## Crystals that contain sulfur: band gap, effective electron mass and effective hole mass

Here are calculated values for 6 crystals that contain sulfur, covering band gap, effective electron mass and effective hole mass, obtained with LDA using PySCF 2.15.1. The geometries used here come from an earlier relaxation with rVV10.

```
crystal      structure  band gap (eV)  electron mass (mₑ)  hole mass (mₑ)
Si4Sn4Te9S3         P1            0.9                0.47           0.681
WMo3S8           P-6m2            0.8                0.66           0.792
Sn4TeSeS2           Pm            0.5                0.35           0.625
InGeSb3S7         P3m1            0.5                0.23           0.733
GeBiSb3S7         P3m1            0.3                0.20           0.333
Pb4TeSeS2           Pm            0.3                0.23           0.201
```

As a rough rule in this table, the band gap is larger for crystals whose effective electron mass is larger, although not every pair follows it. One pair that goes against the trend is WMo3S8 and Si4Sn4Te9S3. The effective electron mass is 0.66 mₑ for WMo3S8 and 0.47 mₑ for Si4Sn4Te9S3, while the band gap is 0.8 eV and 0.9 eV, so the band gap of WMo3S8 is smaller despite its larger effective electron mass.